## Crystals of space group Imma that contain oxygen: band gap and formation energy

Here are calculated values for 9 crystals of space group Imma that contain oxygen, covering band gap and formation energy, obtained with r2SCAN using the unnamed plane-wave code.

| crystal | band gap (eV) | formation energy (eV/atom) |
|---|---|---|
| LaLuZr2O7 | 3.625 | −3.7511 |
| LuYZr2O7 | 3.068 | −3.7502 |
| YAlO3 | 4.955 | −3.6227 |
| LuZr2AlO7 | 1.620 | −3.2403 |
| MgAlGaO4 | 4.787 | −2.8071 |
| BaHfCr2O7 | 0.000 | −2.6459 |
| ZnCdSb2O7 | 1.526 | −1.5184 |
| LiMoBiO6 | 1.825 | −1.5137 |
| Co2RuO4 | 0.000 | −1.1731 |

As a rough rule in this table, the formation energy is lower for crystals whose band gap is larger, although not every pair follows it. The trend breaks for YAlO3 relative to LaLuZr2O7, where a larger band gap (4.955 eV rather than 3.625 eV) comes with a formation energy that is higher, namely −3.6227 eV/atom rather than −3.7511 eV/atom.